Here we compare 12 vanadium-doped crystals by their distance to the site's neighbours and maximum atomic spin moment. Every value comes from a PBEsol calculation in VASP 6.6.1.

| crystal | crystal structure | defect | mean distance to neighbours (Å) | max. spin moment of an atom (μB) |
|---|---|---|---|---|
| TiSiO4 | F-43m | V-doped, cell of 24 atoms | 1.75 | 0.7 |
| Si2GeO6 | C2 | V-doped, cell of 36 atoms | 1.78 | 0.9 |
| GeSnO4 | Cmmm | V-doped, cell of 24 atoms | 1.94 | 1.0 |
| TiO2 | Pnnm | V-doped, −1.2% biaxial strain in the (100) plane, cell of 24 atoms | 1.91 | 0.8 |
| Al2SiO5 | P-1 | V-doped, cell of 32 atoms | 1.78 | 0.9 |
| Cu2ZnSnSe4 | I-4 | V-doped, cell of 32 atoms | 2.38 | 1.3 |
| K2WO4 | C2/m | V-doped, cell of 28 atoms | 1.72 | 0.3 |
| Zr3HfO8 | Pmm2 | V-doped, cell of 24 atoms | 1.85 | 0.9 |
| ZrHfTi2O8 | Imm2 | V-doped, cell of 36 atoms | 1.95 | 0.9 |
| ZrSeS2 | – | V-doped, sheet, cell of 32 atoms | 2.56 | 1.0 |
| Sr2NiWO6 | I4/m | V-doped, cell of 40 atoms | 1.89 | 1.4 |
| GaCuSe2 | I-42d | V-doped, cell of 32 atoms | 2.41 | 1.9 |

Crystals with a larger maximum atomic spin moment mostly have a larger distance to the site's neighbours as well. With a maximum atomic spin moment of 1.4 μB, V-doped Sr2NiWO6 outranks V-doped ZrHfTi2O8 at 0.9 μB. Its distance to the site's neighbours, however, comes out smaller: 1.89 Å for V-doped Sr2NiWO6 against 1.95 Å for V-doped ZrHfTi2O8. V-doped Si2GeO6 and V-doped TiO2 break the pattern too. V-doped Si2GeO6 has the larger maximum atomic spin moment, 0.9 μB against 0.8 μB, yet its distance to the site's neighbours of 1.78 Å is smaller than the 1.91 Å of V-doped TiO2.